Below are the mean nearest-neighbour distance, formation energy, density of states near the Fermi level and density of 7 crystals of space group I-4m2. All values were calculated at the LDA level with CP2K.

```
crystal      mean nearest-neighbour distance (Å)  formation energy (eV/atom)  DOS within 0.2 eV of the Fermi level (states/eV per atom)  density (g/cm³)
Ga3AsN2                                   2.0559                       -0.37                                                      0.087            6.037
Ga2GeTe2Se2                               2.6089                       -0.12                                                      0.469            6.307
Ge5Pb                                     2.4793                        0.11                                                      0.053            6.526
AlSb2As3                                  2.5846                        0.12                                                      0.299            5.006
GePb                                      2.8695                        0.26                                                      0.460            9.755
SiGe                                      2.5435                        0.30                                                      0.354            5.124
InSi                                      2.7441                        0.38                                                      0.449            5.853
```

The highest density of states near the Fermi level in the table belongs to Ga2GeTe2Se2 (0.469 states/eV per atom), and the lowest to Ge5Pb (0.053 states/eV per atom). As a rule, though not without exceptions, a larger mean nearest-neighbour distance goes together with a higher density of states near the Fermi level in this table. Compare Ge5Pb with Ga3AsN2. The mean nearest-neighbour distance is 2.4793 Å for Ge5Pb and 2.0559 Å for Ga3AsN2, so it is larger for Ge5Pb, yet the density of states near the Fermi level of Ge5Pb, 0.053 states/eV per atom, is lower than the 0.087 states/eV per atom of Ga3AsN2. Although the mean nearest-neighbour distance is almost identical for Ga2GeTe2Se2 (2.6089 Å) and AlSb2As3 (2.5846 Å), the density of states near the Fermi level differs markedly: 0.469 states/eV per atom against 0.299 states/eV per atom.